Surface energy, band gap and electron affinity for films with (100) faces that contain oxygen

We calculated the surface energy, band gap and electron affinity for 17 films with (100) faces that contain oxygen with r2SCAN in GPAW, and the results are listed below.

```json
[
  {"crystal": "PbHBrO(100)", "crystal structure": "Pnma", "film": "7.3 Å", "surface energy (J/m²)": 0.352, "band gap (eV)": 3.308, "electron affinity (eV)": 3.448},
  {"crystal": "TiGeO4(100)", "crystal structure": "I-4m2", "film": "5.6 Å", "surface energy (J/m²)": 0.877, "band gap (eV)": 2.647, "electron affinity (eV)": 4.366},
  {"crystal": "HfTiO4(100)", "crystal structure": "I-4m2", "film": "3.9 Å", "surface energy (J/m²)": 0.817, "band gap (eV)": 4.129, "electron affinity (eV)": 3.402},
  {"crystal": "SiO2(100)", "crystal structure": "P4_12_12", "film": "7.6 Å", "surface energy (J/m²)": 0.613, "band gap (eV)": 6.577, "electron affinity (eV)": 1.671},
  {"crystal": "TiO2(100)", "crystal structure": "rutile", "film": "9.2 Å", "surface energy (J/m²)": 0.923, "band gap (eV)": 2.802, "electron affinity (eV)": 5.225},
  {"crystal": "ZrSO(100)", "crystal structure": "P4/nmm", "film": "9.0 Å", "surface energy (J/m²)": 0.986, "band gap (eV)": 1.945, "electron affinity (eV)": 4.242},
  {"crystal": "HfSnO4(100)", "crystal structure": "Cmmm", "film": "10.2 Å", "surface energy (J/m²)": 1.273, "band gap (eV)": 1.710, "electron affinity (eV)": 5.834},
  {"crystal": "CaSO4(100)", "crystal structure": "Cmcm", "film": "3.5 Å", "surface energy (J/m²)": 0.427, "band gap (eV)": 5.851, "electron affinity (eV)": 1.586},
  {"crystal": "SiGeO4(100)", "crystal structure": "Cmmm", "film": "15.2 Å", "surface energy (J/m²)": 1.367, "band gap (eV)": 3.588, "electron affinity (eV)": 4.754},
  {"crystal": "ZrSiGe2O8(100)", "crystal structure": "Cmmm", "film": "9.3 Å", "surface energy (J/m²)": 1.118, "band gap (eV)": 1.464, "electron affinity (eV)": 5.696},
  {"crystal": "GeSnO4(100)", "crystal structure": "P-42_1m", "film": "4.6 Å", "surface energy (J/m²)": 1.016, "band gap (eV)": 3.212, "electron affinity (eV)": 5.576},
  {"crystal": "HfSiO4(100)", "crystal structure": "P-42_1m", "film": "9.0 Å", "surface energy (J/m²)": 0.597, "band gap (eV)": 5.190, "electron affinity (eV)": 2.525},
  {"crystal": "CsAuO(100)", "crystal structure": "Cmcm", "film": "5.8 Å", "surface energy (J/m²)": 0.220, "band gap (eV)": 1.891, "electron affinity (eV)": 0.859},
  {"crystal": "BiPO4(100)", "crystal structure": "Cmcm", "film": "10.5 Å", "surface energy (J/m²)": 0.490, "band gap (eV)": 3.674, "electron affinity (eV)": 3.935},
  {"crystal": "RbO(100)", "crystal structure": "Immm", "film": "10.4 Å", "surface energy (J/m²)": 0.465, "band gap (eV)": 1.469, "electron affinity (eV)": 0.671},
  {"crystal": "HfO2(100)", "crystal structure": "Pca2_1", "film": "10.4 Å", "surface energy (J/m²)": 1.627, "band gap (eV)": 4.654, "electron affinity (eV)": 2.763},
  {"crystal": "Mg2Ge3O8(100)", "crystal structure": "C2/m", "film": "9.7 Å", "surface energy (J/m²)": 0.935, "band gap (eV)": 3.960, "electron affinity (eV)": 1.692}
]
```

There is a tendency here: a larger electron affinity usually goes along with a higher surface energy. The trend is not followed by TiO2(100) and HfO2(100). The electron affinity of TiO2(100) is larger (5.225 eV, against 2.763 eV for HfO2(100)), while the surface energy of TiO2(100), at 0.923 J/m², is lower than the 1.627 J/m² of HfO2(100). Of all the crystals in the table, HfSnO4(100) has the largest electron affinity, 5.834 eV, and RbO(100) has the smallest, 0.671 eV.